**Lattice parameter a, Young's modulus and minimum optical phonon frequency for crystals of space group Pmmm that contain nickel: calculated values**

For 8 crystals of space group Pmmm that contain nickel, the lattice parameter a, Young's modulus and minimum optical phonon frequency were calculated with EAM, using LAMMPS 22 Jul 2025, and are collected in the following table. The column with the mean atomic mass is given by the formula alone and is not a calculated result.

| crystal | mean atomic mass (u) | a (Å) | Young's modulus (GPa) | min. optical phonon at Γ (cm⁻¹) |
|---|---|---|---|---|
| Fe3CoNi8 | 58 | 3.5413 | 178.1 | 107.7 |
| Fe3Co2Ni7 | 58 | 3.5418 | 173.4 | 106.7 |
| Fe5Ni4Pt | 71 | 2.5306 | 132.3 | 27.4 |
| Fe2CoNi4Pt | 75 | 3.5682 | 160.9 | 109.5 |
| Fe3Ni7Pt2 | 81 | 3.5720 | 164.3 | 77.4 |
| Fe2CoNi3Pt2 | 92 | 3.5798 | 148.4 | 88.2 |
| NiAg2Pd | 95 | 2.7780 | 113.2 | 77.6 |
| Al2Ni3Pt3 | 102 | 3.7772 | 136.0 | 81.4 |

Where the Young's modulus is higher, the mean atomic mass is mostly lower. This does not hold for Fe3Ni7Pt2 and Fe5Ni4Pt. The Young's modulus of Fe3Ni7Pt2 is higher (164.3 GPa against 132.3 GPa), but its mean atomic mass is higher, at 81 u against 71 u.

The 4 crystals that contain cobalt have a mean Young's modulus of 165.2 GPa, and the others one of 136.5 GPa. The Young's modulus ranges from 113.2 GPa for NiAg2Pd to 178.1 GPa for Fe3CoNi8.